Using CP2K 2026.2 and optB88-vdW, we determined the lattice parameter a and band gap of 7 crystals of space group R-3m that contain nitrogen. The table summarizes these results.

\begin{tabular}{lrr}
\hline
crystal & a (Å) & band gap (eV) \\
\hline
ZrTiN2 & 3.14 & 0.0 \\
ZrWN2 & 3.18 & 0.0 \\
ZrMoN2 & 3.20 & 0.0 \\
Sc6InN7 & 3.21 & 0.3 \\
CdCN2 & 3.58 & 2.3 \\
ZrNCl & 3.62 & 1.7 \\
Li4NCl & 3.63 & 1.9 \\
\hline
\end{tabular}

The lattice parameter a tended to rise with the band gap. Against this tendency, the band gap of CdCN2 (2.3 eV) exceeded that of ZrNCl (1.7 eV), while the lattice parameter a of CdCN2, at 3.58 Å, was smaller than that of ZrNCl, at 3.62 Å. A mean band gap of 0.4 eV was found for the 4 crystals that contain zirconium, and one of 1.5 eV for the rest.